Each row of the table is one of 17 crystals that contain titanium. The columns give the bulk modulus, maximum zone-centre phonon frequency without LO shift and elastic constant C11. These are results of PET-OMat-S calculations in UPET 0.3.1.

```
crystal,structure,bulk modulus (GPa),"max. phonon at Γ, no LO shift (cm⁻¹)",C11 (GPa)
TiNi4Mo,F-43m,197,408.4,300.8
TiCoP,half-Heusler,183,330.1,301.7
Hf2TiC3,P-3m1,232,664.3,448.7
Ti4CrFe2Ni,R3m,168,282.0,249.7
Ti4AlCuSe8,F-43m,72,328.4,106.1
Ti2W2CN,I-4m2,203,770.7,415.7
ZrTiMoN3,P3m1,270,549.2,368.4
TiAl2Pt,P4/mmm,131,304.7,178.0
TiCoAg2,P4mm,106,255.3,157.7
ZrTi3MoN5,R3m,269,562.7,414.9
TiTa2AlCo8,P3m1,197,373.1,341.2
TiNbAl2,I4/mmm,129,309.7,177.6
TiMnPb2O6,P4/mmm,153,623.4,237.8
TiCoPt3Si10,R3m,131,382.7,185.2
Hf2Ti4C5,R-3m,196,726.9,316.6
TiAl2Ag,Heusler,98,283.6,119.5
TiTa2N3,P-6,261,668.4,456.2
```

- Crystals with a higher maximum zone-centre phonon frequency without LO shift mostly have a higher elastic constant C11 as well.
- An exception is TiMnPb2O6. Its maximum zone-centre phonon frequency without LO shift of 623.4 cm⁻¹ is higher than the 373.1 cm⁻¹ of TiTa2AlCo8. Its elastic constant C11 of 237.8 GPa is lower than the 341.2 GPa of TiTa2AlCo8.
- Ti4AlCuSe8 and Ti4CrFe2Ni also depart from the tendency: Ti4AlCuSe8 has the higher maximum zone-centre phonon frequency without LO shift (328.4 cm⁻¹ against 282.0 cm⁻¹), yet its elastic constant C11 is lower (106.1 GPa against 249.7 GPa).
- No crystal in the table has a maximum zone-centre phonon frequency without LO shift above that of Ti2W2CN, which is 770.7 cm⁻¹. No crystal has one below that of TiCoAg2, which is 255.3 cm⁻¹.
- The mean maximum zone-centre phonon frequency without LO shift is 720.6 cm⁻¹ for the 3 crystals that contain carbon. It is 404.4 cm⁻¹ for the others.
- TiCoP (330.1 cm⁻¹) and Ti4AlCuSe8 (328.4 cm⁻¹) are close in maximum zone-centre phonon frequency without LO shift. In elastic constant C11 they are far apart, at 301.7 GPa and 106.1 GPa.